Listed here are 8 crystals of space group P-4m2 that contain phosphorus with their mean nearest-neighbour distance and maximum zone-centre phonon frequency without LO shift. All values were calculated with PET-OMat-S in UPET 0.3.1.

```
crystal,mean nearest-neighbour distance (Å),"max. phonon at Γ, no LO shift (cm⁻¹)"
ZnSnP2,2.435,321
Al2AsP,2.418,403
GaInAsP,2.503,328
In2AsP,2.615,281
Nb4Ir3P8,2.485,370
Al2GaInP4,2.411,447
Ni3Pt3P2,2.487,278
Ga2AsP,2.430,332
```

- Across the table, mean nearest-neighbour distance and maximum zone-centre phonon frequency without LO shift tend to move in opposite directions: where the mean nearest-neighbour distance is larger, the maximum zone-centre phonon frequency without LO shift is mostly lower.
- One case against the tendency: GaInAsP, with a larger mean nearest-neighbour distance than ZnSnP2 (2.503 Å against 2.435 Å), has a maximum zone-centre phonon frequency without LO shift of 328 cm⁻¹, which is higher than the 321 cm⁻¹ of ZnSnP2.
- For mean nearest-neighbour distance, the extremes are In2AsP with 2.615 Å and Al2GaInP4 with 2.411 Å.